# Table of mean nearest-neighbour distance and density for crystals of space group Amm2 that contain arsenic

Calculations with PET-OMat-S in UPET give the mean nearest-neighbour distance and density of the 8 crystals of space group Amm2 that contain arsenic shown in the table. The mean atomic mass column is derived from the formula of each crystal, not calculated.

\begin{tabular}{lrrr}
\hline
crystal & mean nearest-neighbour distance (Å) & mean atomic mass (u) & density (g/cm³) \\
\hline
Al2Ga2AsP3 & 2.39 & 45.16 & 3.482 \\
Cu6SbAsSe8 & 2.43 & 75.61 & 5.533 \\
Au4SiPbAs2P2 & 2.42 & 123.50 & 9.545 \\
Al4As3P & 2.44 & 45.46 & 3.304 \\
Al4AsP3 & 2.40 & 34.47 & 2.662 \\
In4As3P & 2.63 & 89.38 & 5.147 \\
Ga4As3P & 2.44 & 66.83 & 4.813 \\
Sr2Au2BiAs & 2.96 & 142.18 & 8.368 \\
\hline
\end{tabular}

- The density ranges from 2.662 g/cm³ for Al4AsP3 to 9.545 g/cm³ for Au4SiPbAs2P2.
- As a rule, though not without exception, a crystal with a higher mean atomic mass also has a higher density.
- An exception: Al4As3P has a higher mean atomic mass than Al2Ga2AsP3 (45.46 u and 45.16 u), but the density of Al4As3P, 3.304 g/cm³, is lower than that of Al2Ga2AsP3, 3.482 g/cm³.
- The volume per atom of Al4As3P is 22.8 Å³, that of Al2Ga2AsP3 is 21.5 Å³. This difference outweighs the heavier atoms of Al4As3P, and so Al4As3P is less dense than Al2Ga2AsP3.
- For the 3 entries that contain aluminium, the density averages 3.149 g/cm³. For all other entries it averages 6.681 g/cm³.
- In the series Al4As3P 3.304 g/cm³, Ga4As3P 4.813 g/cm³, In4As3P 5.147 g/cm³, one element moves down a group of the periodic table, and the density rises at each step.